### Crystals of space group P-3m1 that contain copper and their formation energy, mean nearest-neighbour distance and density

We calculated the formation energy, mean nearest-neighbour distance and density of 10 crystals of space group P-3m1 that contain copper with PET-OMAD-S. The runs were done in UPET 0.3.1. The table shows the results. The calculations do not give the mean atomic mass. The formula does.

```
crystal	formation energy (eV/atom)	mean nearest-neighbour distance (Å)	mean atomic mass (u)	density (g/cm³)
KLiCu2Te2	-0.538	2.7813	71.4	5.267
CuPtSn2	-0.351	2.6520	124.0	10.703
In3Cu2	0.037	2.7054	94.3	8.276
Cs2ScCuCl6	-1.840	2.7066	58.7	3.627
Cu2Sn3	0.072	2.6980	96.6	7.760
InCu2	0.210	2.5845	80.6	8.793
Cu5PdSn6	-0.146	2.5953	94.7	8.503
ZrCu2P2	-0.731	2.3506	56.1	6.199
ZrCu2Bi2	-0.110	2.7081	127.3	9.348
Cu5AgSn6	-0.049	2.5961	94.8	8.327
```

The density and the mean atomic mass tend to rise together. A higher density mostly goes with a higher mean atomic mass. One exception is InCu2. It has a higher density than Cu2Sn3 (8.793 g/cm³ against 7.760 g/cm³), but a lower mean atomic mass (80.6 u against 96.6 u).

The atoms of Cu2Sn3 are heavier than those of InCu2. They also take more room, with 20.681 Å³ per atom against 15.227 Å³. That makes Cu2Sn3 the less dense of the two. Split the table into the 4 crystals that contain tin and the rest. The mean density is 8.823 g/cm³ for the first group and 6.918 g/cm³ for the second. The largest value of the density is 10.703 g/cm³, for CuPtSn2. The smallest is 3.627 g/cm³, for Cs2ScCuCl6.